Calculated values of layer spacing and mean nearest-neighbour distance are given for 6 sheets that contain germanium. All calculations were carried out in VASP at the LDA level.

```
crystal                  form  layer spacing (Å)  mean nearest-neighbour distance (Å)
GeBi2Te4             2 layers            13.5025                                3.000
GeSb2Te4             2 layers            13.4789                                2.945
Ge2P2Te              3 layers            10.0277                                2.409
GePbTeC              3 layers             8.9519                                2.268
GeSeS                4 layers             5.7957                                2.456
GeC       parallel, C over Ge             3.3832                                1.861
```

In general, the mean nearest-neighbour distance is larger where the layer spacing is larger. Compare Ge2P2Te and GeSeS: the layer spacing is larger for Ge2P2Te (10.0277 Å against 5.7957 Å), whereas the mean nearest-neighbour distance of Ge2P2Te is smaller (2.409 Å against 2.456 Å). This does not follow the tendency. Of the crystals listed, GeBi2Te4 has the largest mean nearest-neighbour distance, 3.000 Å, and GeC has the smallest mean nearest-neighbour distance, 1.861 Å.